Calculated electron affinity and minimum direct gap of films with (100) faces

The table lists the electron affinity and minimum direct gap of 7 films with (100) faces, calculated with PBEsol+D3(BJ) in SIESTA. The crystal structures used here had previously been relaxed with PBEsol.

| crystal | crystal structure | film | electron affinity (eV) | minimum direct gap (eV) |
|---|---|---|---|---|
| KCuS2(100) | Cmcm | 10.8 Å | 4.23 | 0.37 |
| SnO2(100) | I4/m | 5.3 Å | 6.54 | 0.52 |
| AgAuTe(100) | Cmcm | 8.8 Å | 4.15 | 0.65 |
| Ag2GeS3(100) | Cmc2_1 | 11.7 Å | 4.46 | 1.16 |
| Al3SbAs2(100) | Imm2 | 8.3 Å | 4.11 | 1.25 |
| GaIn2P3(100) | I-4m2 | 10.1 Å | 4.14 | 1.27 |
| Al2O3(100) | C2/m | 17.3 Å | 2.73 | 4.43 |

With 4.43 eV, Al2O3(100) has the largest minimum direct gap of all entries, whereas the minimum direct gap of KCuS2(100), 0.37 eV, is the smallest. A larger electron affinity is, for most entries, accompanied by a smaller minimum direct gap. One exception concerns SnO2(100) and KCuS2(100). The electron affinity is larger for SnO2(100) (6.54 eV) than for KCuS2(100) (4.23 eV), whereas the minimum direct gap is larger for SnO2(100) (0.52 eV) than for KCuS2(100) (0.37 eV).